# The ionisation energy and band gap of films with (10-10) faces from calculation

Each of the 10 films with (10-10) faces in the table has been treated with HSE06@PBE in GPAW, and the ionisation energy and band gap given there are the results of these calculations. Relaxation of the crystal structures had been carried out with LDA before the present calculations.

| crystal | crystal structure | film | ionisation energy (eV) | band gap (eV) |
|---|---|---|---|---|
| InP(10-10) | wurtzite | 3.6 Å | 5.66 | 2.530 |
| CdTe(10-10) | wurtzite | 11.8 Å | 5.60 | 2.025 |
| Cs2ZrF6(10-10) | P-3m1 | 5.4 Å | 8.94 | 8.362 |
| Al2GaInO6(10-10) | P-3m1 | 10.9 Å | 7.10 | 3.376 |
| K2BrCl(10-10) | R-3m | 3.8 Å | 6.30 | 4.439 |
| AlN(10-10) | wurtzite | 8.0 Å | 6.51 | 3.857 |
| SiGe3(10-10) | P6_3mc | 3.4 Å, H-capped | 5.27 | 2.514 |
| AlInS3(10-10) | P6_3/mmc | 13.5 Å | 6.17 | 1.830 |
| GaP(10-10) | wurtzite | 13.2 Å | 5.60 | 1.982 |
| SiC(10-10) | P6_3mc | 10.7 Å, H-capped | 5.61 | 3.585 |

Crystals with a higher ionisation energy tend to have a larger band gap as well. The tendency is not without exceptions. Thus AlInS3(10-10) has a higher ionisation energy than SiGe3(10-10) (6.17 eV against 5.27 eV), yet its band gap is smaller: 1.830 eV compared with 2.514 eV. In the case of Al2GaInO6(10-10) and K2BrCl(10-10), the trend fails as well. With 7.10 eV, the ionisation energy of Al2GaInO6(10-10) is higher than that of K2BrCl(10-10) (6.30 eV), whereas the band gap of Al2GaInO6(10-10), at 3.376 eV, is smaller than the 4.439 eV of K2BrCl(10-10). The ionisation energy ranges from 5.27 eV for SiGe3(10-10) to 8.94 eV for Cs2ZrF6(10-10).